The mean nearest-neighbour distance, density and lattice parameter c of crystals of space group P4/mmm

We calculated the mean nearest-neighbour distance, density and lattice parameter c of 9 crystals of space group P4/mmm using r2SCAN+SOC as implemented in VASP 6.6.1. The table below collects the values. Unlike the other columns, the mean atomic mass required no calculation beyond the formula.

| crystal | mean nearest-neighbour distance (Å) | density (g/cm³) | c (Å) | mean atomic mass (u) |
|---|---|---|---|---|
| SnPbTe2 | 3.23 | 7.18 | 6.4556 | 145 |
| GeSnTeS | 2.93 | 5.63 | 6.0333 | 88 |
| Pb2SeS | 3.03 | 7.85 | 6.0555 | 131 |
| Sn3PbSe2S2 | 2.97 | 6.20 | 5.9400 | 98 |
| Sc2AlInN4 | 2.11 | 5.36 | 8.9169 | 36 |
| Al2CuRu | 2.57 | 6.91 | 5.6687 | 55 |
| Sn3PbSeS3 | 2.94 | 5.99 | 5.9007 | 92 |
| Sn3PbSe3S | 2.99 | 6.42 | 5.9863 | 104 |
| Nb2CuRu | 2.73 | 9.32 | 6.8648 | 88 |

No crystal in the table exceeded the lattice parameter c of Sc2AlInN4, which came to 8.9169 Å, and none fell below the 5.6687 Å of Al2CuRu. There was no obvious pattern connecting the lattice parameter c to the density in this set.

GeSnTeS and Pb2SeS matched closely in lattice parameter c, with 6.0333 Å and 6.0555 Å, while their densities of 5.63 g/cm³ and 7.85 g/cm³ were clearly apart. The mean lattice parameter c was 5.9832 Å for the 5 crystals that contain sulfur and 6.9765 Å for the remainder.

Calculations of this kind did not show whether all of these crystals could actually be made, and some of them existed only on paper.